## Computed shear modulus, mean nearest-neighbour distance, elastic constant C11 and density for crystals that contain phosphorus

Here we look at 21 crystals that contain phosphorus. For each one, PET-OMat-S calculations in UPET 0.3.1 gave the shear modulus, mean nearest-neighbour distance, elastic constant C11 and density shown in the table.

```
crystal           shear modulus (GPa)  mean nearest-neighbour distance (Å)  C11 (GPa)  density (g/cm³)
Li5InP (P4/mmm)                 14.33                                2.607       49.4              2.4
CsTi2P2 (I4/mmm)                15.13                                2.745       65.8              3.6
Si3Sn3P8 (P-6)                  19.88                                2.351       73.0              3.2
CuPbP2 (I-42d)                  17.53                                2.375       74.3              6.0
Sr4P3 (I-43d)                   19.12                                3.065       79.0              3.7
In4SbP3 (P3m1)                  23.60                                2.614       79.5              4.9
Sc3BePS4 (P-43m)                 4.52                                2.304       83.3              2.8
MgCuPI (P4/mmm)                 14.25                                2.727       85.9              4.9
Ga4In3P7 (R3m)                  38.21                                2.429      120.7              4.3
LiMgP (P-62m)                   43.15                                2.562      120.9              2.2
SrVP2 (I4/mmm)                  43.94                                2.646      127.5              4.2
BaFe2AsP (I4mm)                 44.25                                2.462      143.0              6.1
Al3AsP2 (P-4m2)                 44.01                                2.407      144.4              2.8
AlGa2P3 (P3m1)                  48.86                                2.383      150.7              3.4
Co2PI (P-6m2)                   21.32                                2.418      156.9              7.2
BaSnP2O8 (P-3m1)                35.05                                1.701      162.4              4.0
VMnP2 (P-3m1)                   92.42                                2.333      189.4              5.5
CrNiP2 (P-3m1)                  70.98                                2.311      198.4              5.7
ZrCo3P2 (P6/mmm)                77.19                                2.361      305.4              7.3
TaP (I4_1md)                   116.73                                2.533      345.2             11.0
WP (I4_1md)                    108.20                                2.469      380.4             12.2
```

Crystals with a higher elastic constant C11 mostly have a higher shear modulus as well. Not every pair follows this. For MgCuPI and Si3Sn3P8 the elastic constant C11 is 85.9 GPa and 73.0 GPa, and the shear modulus is 14.25 GPa and 19.88 GPa, so MgCuPI has the higher elastic constant C11 but the lower shear modulus. The same happens with Co2PI and LiMgP: the elastic constant C11 of Co2PI is higher (156.9 GPa against 120.9 GPa), but its shear modulus of 21.32 GPa is lower than the 43.15 GPa of LiMgP. The highest elastic constant C11 in the table belongs to WP (380.4 GPa), the lowest to Li5InP (49.4 GPa).